Calculations with PBE, carried out in the unnamed plane-wave code, provide the Young's modulus, longitudinal speed of sound and transverse speed of sound of the 7 crystals that contain tin listed below.

| crystal | structure | Young's modulus (GPa) | longitudinal speed of sound (km/s) | transverse speed of sound (km/s) |
|---|---|---|---|---|
| Sn3Pb3Te5S | Pmmm | 61.1 | 3.262 | 1.876 |
| Sn4Se7S | R3m | 48.8 | 3.298 | 1.926 |
| Sn2Se3S | R-3m | 50.5 | 3.401 | 1.990 |
| Sn2SeS3 | R-3m | 57.4 | 3.858 | 2.272 |
| Ge3Sn | P-4m2 | 83.3 | 4.304 | 2.558 |
| SnO2 | rutile | 217.2 | 6.546 | 3.564 |
| Mg2SiSnN4 | I-4 | 196.2 | 7.680 | 4.296 |

In general, crystals with a higher Young's modulus also have a higher transverse speed of sound, although the relation is not strict. The tendency is not followed by Sn3Pb3Te5S and Sn2Se3S. Here Sn3Pb3Te5S has the higher Young's modulus, 61.1 GPa compared with 50.5 GPa, while its transverse speed of sound of 1.876 km/s is lower than the value of 1.990 km/s for Sn2Se3S.